For 17 crystals that contain vanadium, I calculated the Young's modulus, Poisson's ratio and maximum zone-centre phonon frequency without LO shift with PET-OMAD-S as implemented in UPET 0.3.1. The results are collected in the following table. These calculations do not show whether all of these crystals can be made. Some of them exist only on paper.

```
crystal     structure  Young's modulus (GPa)  Poisson's ratio  max. phonon at Γ, no LO shift (cm⁻¹)
VH2          fluorite                    119            0.381                                1391.0
V3B2C            Amm2                    341            0.268                                1119.0
VPO4           I4_1/a                    189            0.344                                 929.5
Ta6VC7           Immm                    410            0.274                                 722.9
NbVBC             R3m                    385            0.251                                 699.2
HfVN2           P-6m2                    364            0.279                                 676.4
TiTaVC2           R3m                    295            0.263                                 670.1
TaVN             P3m1                    252            0.330                                 602.6
HfV4Si3        I4/mcm                    246            0.261                                 485.4
V2Ru3MoSi3       Amm2                    269            0.308                                 476.6
VW3Si8           P2/m                    384            0.189                                 423.1
Ti2NbVSi4        Pmmm                    136            0.350                                 409.2
ZrNbV4             Cm                     42            0.452                                 320.7
V2Pd           P4/nmm                    140            0.376                                 314.8
V4W3           I4/mmm                    148            0.387                                 301.4
V2In           I4/mmm                    177            0.284                                 277.4
V3Ge            Pm-3n                    186            0.322                                 265.8
```

I obtain the highest Poisson's ratio for ZrNbV4, with 0.452, and the lowest for VW3Si8, with 0.189. In general, the Young's modulus is lower where the Poisson's ratio is higher, though not in every case. This does not hold for HfVN2 and HfV4Si3. Although the Poisson's ratio of HfVN2 is higher (0.279 compared with 0.261), its Young's modulus of 364 GPa is higher than the 246 GPa of HfV4Si3. Averaged over the 4 crystals that contain carbon, the Poisson's ratio is 0.264. For the remaining crystals, the mean is 0.328. A similar Poisson's ratio does not imply a similar Young's modulus, as HfVN2 and V2In show: their Poisson's ratios are 0.279 and 0.284, their Young's moduli 364 GPa and 177 GPa.